**Transverse speed of sound, shear modulus and mean nearest-neighbour distance for a set of crystals that contain silver**

The table below gives transverse speed of sound, shear modulus and mean nearest-neighbour distance for 8 crystals that contain silver, calculated with PET-OMat-S using UPET 0.3.1. Unlike the other columns, the mean atomic mass does not come from the calculations but from the formula of each crystal.

| crystal | structure | transverse speed of sound (km/s) | shear modulus (GPa) | mean nearest-neighbour distance (Å) | mean atomic mass (u) |
|---|---|---|---|---|---|
| AgMo3 | P4/mmm | 2.343 | 55 | 2.7232 | 99 |
| AgAu7 | Fm-3m | 0.773 | 10 | 2.9373 | 186 |
| NiAg2Ru | P4/mmm | 1.956 | 40 | 2.6868 | 94 |
| Mg5Ag3 | Amm2 | 2.045 | 20 | 2.8547 | 56 |
| AgBiS | Pnma | 1.007 | 7 | 2.5449 | 116 |
| CaAg3 | Cu3Au type | 1.097 | 8 | 3.1155 | 91 |
| InNiAgPd | P3m1 | 1.643 | 26 | 2.6774 | 97 |
| AlGaAg2Te4 | Pc | 1.721 | 16 | 2.6995 | 103 |

AgMo3 has the highest shear modulus in the table, at 55 GPa. The lowest shear modulus belongs to AgBiS, at 7 GPa. As a rule, the transverse speed of sound is higher where the shear modulus is higher. This is a tendency, not a strict law. AgAu7 and AgBiS are an example where the tendency fails: the shear modulus of AgAu7 is higher (10 GPa against 7 GPa), and still its transverse speed of sound, 0.773 km/s, is lower than the 1.007 km/s found for AgBiS.